Table of heat capacity at 300 K, volume per atom and entropy at 298 K for crystals of space group I4_1/amd that contain oxygen

Calculated heat capacity at 300 K, volume per atom and entropy at 298 K for 16 crystals of space group I4_1/amd that contain oxygen. Method: PBEsol. Code: VASP 6.6.1.

```
crystal  isobaric heat capacity at 300 K (J/(K·mol of atoms))  volume per atom (Å³)  entropy at 298 K (J/(K·mol of atoms))
BaCu2O2                                                  21.6                16.302                                   32.6
CaMoO4                                                   19.2                14.767                                   22.7
YTaO4                                                    19.5                14.461                                   23.1
ZrO2                                                     19.2                14.222                                   19.2
SnO2                                                     19.0                13.787                                   19.5
LuNbO4                                                   19.5                13.651                                   23.5
YVO4                                                     18.6                13.150                                   19.2
YAsO4                                                    18.6                13.095                                   19.1
YPO4                                                     16.8                11.857                                   15.6
ScAsO4                                                   18.3                11.605                                   17.7
TiO2                                                     18.7                11.347                                   17.3
SnSiO4                                                   17.2                10.702                                   15.7
HfSiO4                                                   16.8                10.693                                   15.2
GeO2                                                     17.7                10.514                                   15.7
MgZnO2                                                   20.5                 9.548                                   18.8
LiTiO2                                                   19.0                 8.494                                   14.3
```

Largest value of volume per atom is for BaCu2O2 (16.302 Å³). Smallest is for LiTiO2 (8.494 Å³). Trend: larger volume per atom, higher entropy at 298 K. It holds for most rows, not all. YPO4 is an exception with respect to MgZnO2. Its volume per atom is larger (11.857 Å³ against 9.548 Å³), but its entropy at 298 K is lower (15.6 J/(K·mol of atoms) against 18.8 J/(K·mol of atoms)).